# Computed net spin moment per atom and volume per atom for crystals that contain dysprosium

Using PBE in the unnamed code, we calculated the net spin moment per atom and volume per atom of 10 crystals that contain dysprosium, and the results are listed below. The column for mean atomic mass is taken from the formula of each crystal, not from the calculations.

\begin{tabular}{lrrrr}
\hline
crystal & structure & net moment per atom (μB) & volume per atom (Å³) & mean atomic mass (u) \\
\hline
LaDyRu6BC3 & P-6m2 & 0.398 & 12.97 & 79.56 \\
LaDyRu6B3C & P-6m2 & 0.414 & 13.29 & 79.36 \\
DyTaO4 & P2/c & 0.833 & 12.69 & 67.91 \\
DyGaO3 & R3c & 1.000 & 11.78 & 56.04 \\
RbKDy2S4 & C2/m & 1.250 & 27.09 & 72.23 \\
DyTiSi & P4/nmm & 1.563 & 20.82 & 79.48 \\
DyPtBi & half-Heusler & 1.608 & 25.96 & 188.85 \\
DyCoSi & Pnma & 1.615 & 16.42 & 83.17 \\
DyMnSi & Pnma & 2.324 & 17.70 & 81.84 \\
DyEr & WC type & 3.795 & 34.06 & 164.88 \\
\hline
\end{tabular}

Crystals with a larger net spin moment per atom tend to have a larger volume per atom as well, though there are exceptions. Exceptions exist. For DyCoSi, the net spin moment per atom is 1.615 μB and the volume per atom 16.42 Å³, for RbKDy2S4 they are 1.250 μB and 27.09 Å³, so the net spin moment per atom of DyCoSi is larger while its volume per atom is smaller.

The net spin moment per atom of DyPtBi is 1.608 μB, almost the same as the 1.615 μB of DyCoSi. Their volume per atom values are clearly apart, though, at 25.96 Å³ and 16.42 Å³. At the top end of the net spin moment per atom range sits DyEr with 3.795 μB, and at the bottom end sits LaDyRu6BC3 with 0.398 μB.